## Crystals of four elements: formation energy, volume per atom and density

Below are formation energy, volume per atom and density of 9 crystals of four elements. All values were calculated in VASP with PBE. Some of these crystals exist only on paper, and calculations of this kind do not show which can be made.

| crystal | formation energy (eV/atom) | volume per atom (Å³) | density (g/cm³) |
|---|---|---|---|
| Cs2ZnPbBr6 (I4/m) | −1.341 | 36.33 | 4.652 |
| Ba2NaLiBi2 (P-62m) | −0.787 | 36.07 | 5.543 |
| MnCd5Te4Se2 (Cm) | −0.462 | 33.17 | 5.362 |
| Sn2Te2SeS (Pm) | −0.165 | 31.23 | 5.349 |
| Ga4In2Sb5P (Pm) | −0.155 | 30.37 | 5.233 |
| Zn2HgSeS2 (P3m1) | −0.524 | 23.39 | 5.614 |
| LuY2Ni3Sb3 (P3m1) | −0.903 | 21.14 | 7.802 |
| ZrHf2TiN4 (Cmmm) | −1.736 | 11.31 | 10.136 |
| Ta2Nb3C2N3 (Amm2) | −0.812 | 11.18 | 10.499 |

The density ranges from 4.652 g/cm³ for Cs2ZnPbBr6 to 10.499 g/cm³ for Ta2Nb3C2N3. Where the volume per atom is larger, the density is mostly lower. Compared with Ga4In2Sb5P, Ba2NaLiBi2 has the larger volume per atom (36.07 Å³ against 30.37 Å³), yet its density of 5.543 g/cm³ is higher than the 5.233 g/cm³ of Ga4In2Sb5P. Despite a larger volume per atom, Ba2NaLiBi2 is denser than Ga4In2Sb5P. Its atoms weigh 120.42 u on average, those of Ga4In2Sb5P 95.69 u, and this explains the difference.